Crystals of three elements: calculated net spin moments per atom

For 19 crystals of three elements, the net spin moments per atom were calculated with revPBE using FLEUR MaX-R8.1, and the results are collected in the table. The geometries came from an earlier relaxation with PBE. The column for mean atomic mass was filled in from the formulas, not from the calculations.

| crystal | structure | net moment per atom (μB) | mean atomic mass (u) |
|---|---|---|---|
| FeNiO2 | P3m1 | 1.5 | 36.63 |
| MnAlNi6 | P4/mmm | 0.7 | 54.26 |
| MgVAs2 | P6_3/mmc | 0.2 | 56.27 |
| Fe2CoNi | Cmmm | 1.9 | 57.33 |
| Fe3Co2Ni | Cmmm | 2.1 | 57.35 |
| MnCoNi2 | F-43m | 1.6 | 57.81 |
| MnCo2Ni | I4/mmm | 1.7 | 57.87 |
| MnCoNi6 | P4/mmm | 1.1 | 58.25 |
| Mn3Zn4Cu | Im-3m | 0.0 | 61.23 |
| Fe3Co2Pd | Cmmm | 2.1 | 65.30 |
| CoNi2Ru | F-43m | 1.1 | 69.35 |
| GdYO2 | R3m | 1.7 | 69.54 |
| Mn2ZnSe4 | spinel | 1.1 | 70.16 |
| InCoNi | P6_3/mmc | 0.4 | 77.48 |
| Co9RhIr2 | P-62m | 1.4 | 84.81 |
| LaFeSe3 | cubic perovskite | 0.6 | 86.33 |
| Fe2PdIr | P4/mmm | 0.0 | 102.58 |
| Mn2PdPt | P4/mmm | 2.2 | 102.84 |
| FeNiPt2 | P4/mmm | 1.2 | 126.17 |

The values did not reveal any clear link between the mean atomic mass and the net spin moment per atom. MgVAs2 and Fe3Co2Ni had nearly the same mean atomic mass (56.27 u and 57.35 u) but a clearly different net spin moment per atom: 0.2 μB against 2.1 μB.